Calculations with HSEsol in VASP give the minimum direct gaps of 8 crystals that contain aluminium. The table collects the results. The crystal structures had been relaxed beforehand with PBEsol. The column for mean atomic mass is taken from the formula alone, not from the calculations.

```
crystal	structure	mean atomic mass (u)	minimum direct gap (eV)
Ga3AlAs4	P3m1	66.98	1.37
ScAlB2N4	P3m1	18.70	3.06
YScAl4N6	Pm	27.15	2.38
AlInCu2O4	P-3m1	41.61	3.27
AlGaIn4Sb2As4	P3m1	91.60	0.43
Al2SbP	P-4m2	51.67	1.20
Al2SbAs	P3m1	62.66	0.97
Al4Ga4As5P3	Pm	53.40	1.81
```

The minimum direct gap spans a range from 0.43 eV for AlGaIn4Sb2As4 to 3.27 eV for AlInCu2O4. An inverse trend is visible. Crystals with a larger minimum direct gap mostly show a lower mean atomic mass.

Compare Ga3AlAs4 and Al2SbP. The minimum direct gap of Ga3AlAs4 is larger, at 1.37 eV against 1.20 eV. Yet its mean atomic mass is higher: 66.98 u against 51.67 u. We may divide the table into two groups. The 3 crystals that contain antimony have a mean minimum direct gap of 0.87 eV. The others have one of 2.38 eV.